The following table gives calculated values of gap between filled and empty levels and outward shift of the neighbours for 12 point defects in crystals that contain scandium. All calculations used PBEsol and were run in the unnamed code.

| crystal | crystal structure | defect | gap between filled and empty levels (eV) | mean outward shift of neighbours (Å) |
|---|---|---|---|---|
| ScZrAgS4 | Imma | S vacancy (next to 1 Ag, 1 Sc and 2 Zr), cell of 27 atoms | 0.62 | -0.421 |
| ScGaSiGeO7 | P1 | O vacancy (site 5 of 7), cell of 32 atoms | 3.37 | -0.369 |
| Sc2AlIn2N5 | R3m | Al-on-Sc antisite (site 2 of 2), cell of 40 atoms | 1.49 | -0.075 |
| Y3Sc2Al3O12 | Ia-3d | Sc-on-Y antisite, cell of 80 atoms | 4.15 | -0.065 |
| ScInCS | P3m1 | C vacancy, cell of 35 atoms | 0.00 | -0.051 |
| Sc3AlO6 | R3 | O vacancy (site 2 of 2), cell of 39 atoms | 1.42 | 0.018 |
| LaScO3 | Pnma | O vacancy (5-fold site), cell of 39 atoms | 0.76 | 0.026 |
| Sc4AlInN6 | C2/m | N vacancy (site 1 of 2), cell of 47 atoms | 0.00 | 0.067 |
| ScNbGe2O8 | I-4 | Nb-on-Ge antisite (site 2 of 2), cell of 24 atoms | 0.00 | 0.094 |
| YScInN3 | P3m1 | N vacancy (site 4 of 6), cell of 35 atoms | 0.00 | 0.128 |
| Y2ScGaN4 | R3m | Y vacancy (site 2 of 2), cell of 31 atoms | 0.00 | 0.132 |
| ScAl3O6 | Cm | Al vacancy (site 2 of 3), cell of 29 atoms | 0.00 | 0.144 |

A larger outward shift of the neighbours mostly goes with a smaller gap between filled and empty levels in this table. The trend does not hold for every pair. The Sc-on-Y antisite in Y3Sc2Al3O12 has the larger outward shift of the neighbours (-0.065 Å against -0.421 Å), yet its gap between filled and empty levels is larger than that of the S vacancy in ScZrAgS4 (4.15 eV against 0.62 eV). The outward shift of the neighbours is largest for the Al vacancy in ScAl3O6 and smallest for the S vacancy in ScZrAgS4, at 0.144 Å and -0.421 Å respectively.